# Point defects in crystals that contain sulfur and their calculated density of states near the Fermi level, distance to the site's neighbours and substitution energy

This table holds calculated values of the density of states near the Fermi level, distance to the site's neighbours and substitution energy for 11 point defects in crystals that contain sulfur, obtained with rVV10 in the unnamed plane-wave code.

```
crystal     crystal structure                      defect  DOS within 0.4 eV of the Fermi level (states/eV per atom)  mean distance to neighbours (Å)  substitution energy (eV)
TaWMo2S8                 Pmm2   I-doped, cell of 24 atoms                                                       0.28                             2.80                     1.404
NbMoS4                     Cm  Te-doped, cell of 36 atoms                                                       0.55                             2.77                     1.217
Nb2PdSe2S4               C2/m  Au-doped, cell of 45 atoms                                                       0.22                             2.48                     1.002
NbS2                CdI2 type   N-doped, cell of 27 atoms                                                       0.49                             2.02                     0.832
WMoSn2S8                 Pmm2  Sb-doped, cell of 24 atoms                                                       0.35                             2.75                     0.363
NbS3                      P-1  Ta-doped, cell of 32 atoms                                                       0.19                             2.58                     0.234
VPt3S8                  P-3m1  Rh-doped, cell of 36 atoms                                                       0.39                             2.40                    -0.062
Hf3Te2S4                 P3m1  Zr-doped, cell of 36 atoms                                                       0.25                             2.61                    -0.067
TaPt3Se4S4               P3m1  Br-doped, cell of 36 atoms                                                       0.25                             2.90                    -0.165
Hf2TeSeS2                P3m1  Lu-doped, cell of 24 atoms                                                       0.22                             2.73                    -0.385
TiS2                CdI2 type  Br-doped, cell of 27 atoms                                                       0.44                             2.72                    -0.394
```

I-doped TaWMo2S8 has the highest substitution energy in the table, 1.404 eV, and Br-doped TiS2 has the lowest, -0.394 eV. The table shows no clear relation between the substitution energy and the density of states near the Fermi level. For the crystals that contain molybdenum, 3 in number, the mean substitution energy is 0.995 eV, while the remaining crystals average 0.124 eV.